## Data set: maximum shift of a host atom and maximum gap near the Fermi level of point defects in crystals that contain cadmium

The table below collects the maximum shift of a host atom and maximum gap near the Fermi level for 16 point defects in crystals that contain cadmium. Every value comes from a PBEsol calculation carried out in VASP.

```
crystal,crystal structure,defect,max. shift of a host atom (Å),max. gap near the Fermi level (eV)
Mg4ZnCdO6,P-3m1,"Zn-on-Cd antisite, cell of 48 atoms",0.10,2.360
Mg3CdS4,R3m,"S interstitial, −1.5% biaxial strain in the (111) plane, cell of 33 atoms",1.03,2.170
MgZn2CdO4,Pm,"O vacancy (site 4 of 4), cell of 31 atoms",0.39,1.680
MgCdTe2,P-4m2,"Te interstitial, cell of 33 atoms",1.43,1.268
ZnCdSe2,P-4m2,"Se vacancy, +3% biaxial strain in the (001) plane, cell of 31 atoms",0.76,1.180
Cd2SbPS6,–,"Sb-on-Cd antisite, sheet, cell of 30 atoms",0.11,0.910
MgZn2Cd3Te6,P3m1,"Te vacancy (site 4 of 6), cell of 35 atoms",0.94,0.739
Cd3TeSeS,P3m1,"Cd vacancy (next to 3 S and 1 Se), cell of 23 atoms",0.26,0.717
Lu2CdSe4,spinel,"Cd-on-Lu antisite, cell of 28 atoms",0.03,0.715
Cd6TeSe5,R3,"Se-on-Cd antisite (site 3 of 4), cell of 24 atoms",0.18,0.709
CdSb2O6,P-31m,"Sb vacancy, cell of 26 atoms",0.31,0.648
Mg3Cd3SeS5,P3m1,"H interstitial, cell of 37 atoms",0.28,0.641
Zn2CdHgSe4,P3m1,"Se vacancy (next to 1 Cd and 3 Hg), cell of 31 atoms",0.76,0.465
In2CdO4,spinel,"Cd interstitial, cell of 29 atoms",1.67,0.370
Cd4Te3Se,P3m1,"Cd vacancy (site 4 of 4), cell of 31 atoms",0.33,0.364
CdAs2,I4_122,"Cd vacancy, cell of 23 atoms",0.07,0.353
```

The maximum gap near the Fermi level is largest for the Zn-on-Cd antisite in Mg4ZnCdO6, with 2.360 eV, and smallest for the Cd vacancy in CdAs2, with 0.353 eV. The maximum gaps near the Fermi level do not follow the maximum shifts of a host atom in any clear way across this set.